## Films with (110) faces: surface energy, mean nearest-neighbour distance and work function

For 7 films with (110) faces, surface energy, mean nearest-neighbour distance and work function were calculated with VASP at the PBEsol level, and the results are collected below.

\begin{tabular}{lrrrrr}
\hline
crystal & crystal structure & film & surface energy (J/m²) & mean nearest-neighbour distance (Å) & work function (eV) \\
\hline
Al2Cu(110) & Pmmm & 4.3 Å & 1.082 & 2.648 & 4.438 \\
ScNi2Sb(110) & Heusler & 6.5 Å & 1.283 & 2.604 & 3.995 \\
LiZn(110) & CsCl type & 8.6 Å & 0.673 & 2.613 & 3.298 \\
IrRu(110) & P4/mmm & 7.6 Å & 3.462 & 2.579 & 5.358 \\
Al4Co2NiPt(110) & P4/mmm & 6.0 Å & 2.062 & 2.455 & 4.942 \\
YCu(110) & CsCl type & 12.1 Å & 1.201 & 2.855 & 3.278 \\
BAs(110) & zinc blende & 5.1 Å & 1.706 & 2.042 & 5.508 \\
\hline
\end{tabular}

Ranked by mean nearest-neighbour distance, YCu(110) stands at the top with 2.855 Å and BAs(110) at the bottom with 2.042 Å. Crystals with a larger mean nearest-neighbour distance mostly have a smaller work function, though not in every case. For Al2Cu(110) and ScNi2Sb(110), things go the other way: Al2Cu(110) leads in mean nearest-neighbour distance with 2.648 Å against 2.604 Å, but its work function is larger, at 4.438 eV compared with 3.995 eV. Although ScNi2Sb(110) and IrRu(110) have nearly the same mean nearest-neighbour distance (2.604 Å and 2.579 Å), their work functions differ clearly, at 3.995 eV and 5.358 eV.